Here you find 8 crystals that contain hafnium. For each of them, the volume per atom, density, longitudinal speed of sound and Young's modulus were calculated with PBEsol in CP2K, and the table shows the results.

| crystal | structure | volume per atom (Å³) | density (g/cm³) | longitudinal speed of sound (km/s) | Young's modulus (GPa) |
|---|---|---|---|---|---|
| HfSnSe2S2 | C2 | 29.1 | 4.93 | 2.244 | 20.07 |
| HfGeO4 | Amm2 | 23.5 | 3.71 | 3.494 | 37.64 |
| HfAl | P4/mmm | 18.5 | 9.22 | 4.679 | 164.38 |
| HfSO | P2_13 | 14.8 | 8.45 | 5.321 | 168.59 |
| HfN | zinc blende | 14.3 | 11.16 | 5.382 | 232.64 |
| HfSnO4 | Cmmm | 12.5 | 8.00 | 6.281 | 241.77 |
| HfTiSi2S8 | I-4m2 | 19.7 | 3.80 | 6.346 | 114.58 |
| HfGeO4 | P2_1/c | 11.0 | 7.94 | 6.661 | 273.51 |

The highest longitudinal speed of sound in the table belongs to HfGeO4 (P2_1/c) and the lowest longitudinal speed of sound to HfSnSe2S2. On the whole, the Young's modulus rises with the longitudinal speed of sound: where the longitudinal speed of sound is higher, the Young's modulus is mostly higher too. One exception is HfTiSi2S8, whose longitudinal speed of sound of 6.346 km/s is higher than the 5.321 km/s of HfSO, whilst its Young's modulus, 114.58 GPa, is lower than 168.59 GPa.